**Band gap, volume per atom and transverse speed of sound of crystals of four elements**

Calculations with PBE in GPAW provide the band gap, volume per atom and transverse speed of sound of 16 crystals of four elements, which are given in the table below.

```
crystal             band gap (eV)  volume per atom (Å³)  transverse speed of sound (km/s)
Zn2CdSe2S (I-4m2)            1.00                 24.20                              2.16
SrTi2PbO6 (Pmm2)             2.27                 13.89                              2.57
Ba2AgAuBi2 (P-3m1)           0.00                 34.03                              1.61
Hf2GeSnO8 (Immm)             1.85                 12.02                              3.56
Li3LaSeC (P3m1)              1.64                 16.08                              2.98
BaScGeH (P-6m2)              0.00                 23.07                              2.40
YScP2O8 (I-4m2)              4.20                 11.58                              4.12
Ca2WSeO8 (I-4)               3.85                 13.23                              2.64
LuYV2O8 (I-4)                2.56                 11.86                              3.18
CaCdAsI (Pmm2)               1.09                 39.76                              1.14
ZnCdHg2S4 (P-42m)            0.40                 24.86                              1.81
CsSnI2Cl (Pmmm)              1.71                 43.91                              1.19
Be2SiGeAs4 (I-4)             0.59                 19.88                              3.53
CsCdIF2 (Pmmm)               2.17                 27.74                              1.50
TaMnAlCo (F-43m)             0.15                 13.16                              3.50
SiGeSnO6 (P1)                2.87                 15.21                              2.30
```

The volume per atom and the transverse speed of sound tend to move in opposite directions: where the volume per atom is larger, the transverse speed of sound is usually lower. Compare Be2SiGeAs4 with Ca2WSeO8. The volume per atom is larger for Be2SiGeAs4 (19.88 Å³, against 13.23 Å³), while the transverse speed of sound of Be2SiGeAs4 is higher (3.53 km/s, against 2.64 km/s). Comparing Li3LaSeC with SrTi2PbO6 yields one more exception: the volume per atom is larger for Li3LaSeC (16.08 Å³) than for SrTi2PbO6 (13.89 Å³), but the transverse speed of sound of Li3LaSeC (2.98 km/s) is higher than that of SrTi2PbO6 (2.57 km/s).